This table collects WC results for the band gaps of 7 crystals of three elements. I performed the calculations with GPAW. All structures were relaxed with PBE prior to the calculations reported here. The mean atomic mass in the table is not a result of the calculations but follows directly from each formula. Measured band gaps are usually larger than those obtained with WC.

| crystal | structure | band gap (eV) | mean atomic mass (u) |
|---|---|---|---|
| Li3AsO4 | Pmn2_1 | 4.1 | 19.97 |
| ZrSiO4 | Pmc2_1 | 4.3 | 30.55 |
| SiGe3O8 | P3 | 3.4 | 31.16 |
| VMoC2 | Pmma | 0.0 | 42.73 |
| SrZrO3 | Cm | 3.5 | 45.37 |
| Zn2CrFe | P4/mmm | 0.0 | 59.65 |
| In8AuPd | C222 | 0.0 | 122.20 |

I observe a tendency for the band gap to decrease as the mean atomic mass increases, with some exceptions. Compare ZrSiO4 and Li3AsO4. The mean atomic mass of ZrSiO4 is higher (30.55 u against 19.97 u), but its band gap is larger (4.3 eV against 4.1 eV), contrary to the tendency. The mean band gap is 3.8 eV for the 4 crystals that contain oxygen and 0.0 eV for those that do not.